**Summary of surface energy, mean nearest-neighbour distance, density of states near the Fermi level and band gap for films that contain scandium**

Below are the surface energy, mean nearest-neighbour distance, density of states near the Fermi level and band gap of 11 films that contain scandium, as calculated using PBEsol in Quantum ESPRESSO.

\begin{tabular}{lrrrrrr}
\hline
crystal & crystal structure & film & surface energy (J/m²) & mean nearest-neighbour distance (Å) & DOS within 0.2 eV of the Fermi level (states/eV per atom) & band gap (eV) \\
\hline
ScAlAg2(110) & Heusler & 4.6 Å & 1.31 & 2.7375 & 0.61 & 0.0 \\
ScIr3(111) & Cu3Au type & 9.0 Å & 2.34 & 2.7102 & 1.00 & 0.0 \\
ScBi(001) & rock salt & 18.0 Å & 0.57 & 2.9387 & 0.20 & 0.0 \\
Sc3Pb(100) & I4/mmm & 6.5 Å & 1.24 & 3.0796 & 1.75 & 0.0 \\
ScBC(11-20) & P6\_3/mmc & 8.7 Å & 2.57 & 1.8909 & 0.39 & 0.0 \\
SrScSi2Sn2(010) & Amm2 & 6.4 Å & 0.75 & 2.8303 & 0.55 & 0.0 \\
ScSi(001) & Cmcm & 5.5 Å & 1.68 & 2.5751 & 1.06 & 0.0 \\
ScCd(110) & CsCl type & 12.3 Å & 1.28 & 3.0010 & 1.23 & 0.0 \\
ScC(001) & rock salt & 18.5 Å & 1.49 & 2.2908 & 0.73 & 0.0 \\
ScTaPt2(010) & Amm2 & 5.8 Å & 1.86 & 2.6155 & 0.51 & 0.0 \\
Sc2In(11-20) & P6\_3/mmc & 7.5 Å & 1.28 & 2.9619 & 1.40 & 0.0 \\
\hline
\end{tabular}

Crystals whose surface energy is higher mostly show a smaller mean nearest-neighbour distance. Compare ScIr3(111) with ScC(001): surface energy 2.34 J/m² against 1.49 J/m², mean nearest-neighbour distance 2.7102 Å against 2.2908 Å. Here the higher surface energy comes with a larger mean nearest-neighbour distance, contrary to the tendency. ScBC(11-20) shows the highest surface energy in the table, at 2.57 J/m², whilst ScBi(001) shows the lowest, at 0.57 J/m².